In a series of MACE calculations with MACE-MPA-0, the mean nearest-neighbour distance and formation energy were determined for 12 crystals of space group Ima2, and the table summarizes the outcome.

```
crystal,mean nearest-neighbour distance (Å),formation energy (eV/atom)
HfSiO4,1.7343,-3.146
CO2,1.4004,-1.002
In2AsP,2.6096,-0.236
GaAlSb2,2.6844,-0.168
SiO2,1.6203,-2.976
FeCoB,2.1234,-0.305
Al2PN,2.0319,-0.806
FePdB,2.2069,-0.070
Ga2PN,2.0878,-0.225
SiGeO4,1.6605,-2.347
GaAlAs2,2.4763,-0.421
RbK3Te4Se,3.0908,-0.578
```

The mean nearest-neighbour distance of RbK3Te4Se, 3.0908 Å, is the largest in the set, whereas that of CO2, 1.4004 Å, is the smallest. On the whole, the mean nearest-neighbour distance is larger where the formation energy is higher, even if not every pair of crystals follows this pattern. An exception to the trend appears when FePdB is compared with RbK3Te4Se. The formation energy of FePdB, -0.070 eV/atom, is higher than that of RbK3Te4Se, -0.578 eV/atom, and still its mean nearest-neighbour distance is smaller, 2.2069 Å against 3.0908 Å.